Here are 13 crystals that contain oxygen. We calculated their density and volume per atom with optB88-vdW, using VASP 6.6.1. One column doesn't come from the calculations: the mean atomic mass. You get that from the formula.

```
crystal	structure	density (g/cm³)	volume per atom (Å³)	mean atomic mass (u)
HfO2	rutile	9.25	12.6	70.16
BiClO	P4/nmm	7.58	19.0	86.81
SnO	P4/nmm	6.12	18.3	67.35
BPO4	I-4	2.80	10.5	17.63
Al2O3	R-3c	3.91	8.7	20.39
FePbO3	cubic perovskite	9.00	11.5	62.21
RhO2	fluorite	7.60	9.8	44.97
SiO2	P6_422	2.40	13.9	20.03
Cu2O	Pn-3m	6.00	13.2	47.70
TiO	WC type	5.46	9.7	31.93
Ag2O	Pn-3m	7.04	18.2	77.25
BaO2	I4/mmm	5.51	17.0	56.44
SnO2	P4_2/mnm	6.68	12.5	50.24
```

Put the mean atomic mass next to the volume per atom. Mostly, when one goes up, so does the other. The trend isn't perfect. Compare FePbO3 with SiO2. Mean atomic mass: 62.21 u and 20.03 u. Volume per atom: 11.5 Å³ and 13.9 Å³. So FePbO3 has the higher mean atomic mass, but its volume per atom is smaller. The volume per atom runs from 8.7 Å³ for Al2O3 up to 19.0 Å³ for BiClO.